Table of mean nearest-neighbour distance and elastic constant C11 for crystals of two elements

This exercise uses 11 crystals of two elements. Their mean nearest-neighbour distance and elastic constant C11 come from calculations with PBE in SIESTA. Unlike the other values, the mean atomic mass follows directly from the formula.

```
crystal    structure  mean nearest-neighbour distance (Å)  mean atomic mass (u)  C11 (GPa)
NiPt3     Cu3Au type                                 2.74                160.98        330
RbAu       CsCl type                                 3.60                141.22         17
LiPb       CsCl type                                 3.11                107.07         44
TaC            P-62m                                 2.17                 96.48        289
TaC      zinc blende                                 2.09                 96.48        328
Zn3W      Cu3Au type                                 2.72                 95.00        258
InAs     zinc blende                                 2.69                 94.87         71
BaS        rock salt                                 3.22                 84.70         94
NbZn2    cubic Laves                                 2.65                 74.56        308
Li2La         P6/mmm                                 3.15                 50.93         37
ScP        rock salt                                 2.66                 37.97        221
```

As a rule, the elastic constant C11 is lower in the crystals whose mean nearest-neighbour distance is larger. The rule is not strict. The trend fails for NiPt3 and TaC (P-62m). Their mean nearest-neighbour distance values are 2.74 Å and 2.17 Å. Their elastic constant C11 values are 330 GPa and 289 GPa. The elastic constant C11 of NiPt3 is higher, although its mean nearest-neighbour distance is larger. The elastic constant C11 ranges from 17 GPa for RbAu to 330 GPa for NiPt3.